Calculated Young's modulus, volume per atom and bulk modulus for a set of crystals that contain molybdenum

The Young's modulus, volume per atom and bulk modulus of 11 crystals that contain molybdenum were determined by PET-OMAD-S calculations in UPET 0.3.1 and are presented below.

| crystal | Young's modulus (GPa) | volume per atom (Å³) | bulk modulus (GPa) |
|---|---|---|---|
| WMo5N6 (P-3m1) | 508 | 9.81 | 349.0 |
| WMoN2 (Pnnm) | 523 | 9.87 | 359.9 |
| WMoO4 (Cmmm) | 335 | 10.91 | 277.1 |
| Mo3PC2 (R32) | 418 | 11.58 | 291.8 |
| HfAg2MoO6 (R-3) | 171 | 11.95 | 181.6 |
| VMoSi4 (C2/m) | 353 | 12.90 | 188.0 |
| HfMoN (Pmn2_1) | 290 | 13.20 | 232.6 |
| Ta2MoSi6 (C222) | 306 | 13.96 | 184.2 |
| WMoGe2 (P2_1) | 275 | 15.15 | 205.0 |
| NbMo (P4/nmm) | 171 | 16.35 | 198.3 |
| Nb2Mo (Fmmm) | 122 | 16.73 | 178.6 |

Among the crystals considered, WMoN2 has the highest bulk modulus (359.9 GPa), while Nb2Mo has the lowest (178.6 GPa). A higher Young's modulus is, for the most part, accompanied by a higher bulk modulus. One departure from the trend concerns VMoSi4 and HfMoN: the Young's modulus of VMoSi4 is higher (353 GPa versus 290 GPa), yet its bulk modulus (188.0 GPa) is lower than that of HfMoN (232.6 GPa). Separating the 3 crystals that contain nitrogen from the rest gives mean bulk modulus values of 313.8 GPa and 213.1 GPa, respectively.